Volume per atom and bulk modulus for a set of crystals of space group Pmm2

Table contents: volume per atom and bulk modulus of 10 crystals of space group Pmm2, from SevenNet-l3i5 calculations performed with SevenNet 0.13.0.

```
crystal,volume per atom (Å³),bulk modulus (GPa)
Zn2Cd2TeSe3,28.08,47.3
InCdAg2,20.23,60.2
SrMgHfTiO6,13.60,86.8
AlCu6Sn,13.39,124.7
ZnCoPdPt,14.27,138.2
BaHf2PbO6,14.73,143.4
MnCoNi6,10.95,180.8
TaNb3As2P2,17.04,184.9
TiNbN2,10.55,239.1
Zr2HfTiN4,11.57,250.7
```

The volume per atom ranges from 10.55 Å³ for TiNbN2 to 28.08 Å³ for Zn2Cd2TeSe3. The data show a general trend of bulk modulus falling with increasing volume per atom.

For TaNb3As2P2 and AlCu6Sn the trend does not hold: TaNb3As2P2 has the larger volume per atom (17.04 Å³, 13.39 Å³ for AlCu6Sn), and its bulk modulus of 184.9 GPa is higher than the 124.7 GPa of AlCu6Sn. A further deviation occurs for BaHf2PbO6 and SrMgHfTiO6. With volume per atom values of 14.73 Å³ and 13.60 Å³, BaHf2PbO6 has the larger volume per atom, yet its bulk modulus (143.4 GPa) is higher than that of SrMgHfTiO6 (86.8 GPa). Mean volume per atom: 11.91 Å³ for the 3 crystals that contain titanium, 16.96 Å³ for the rest.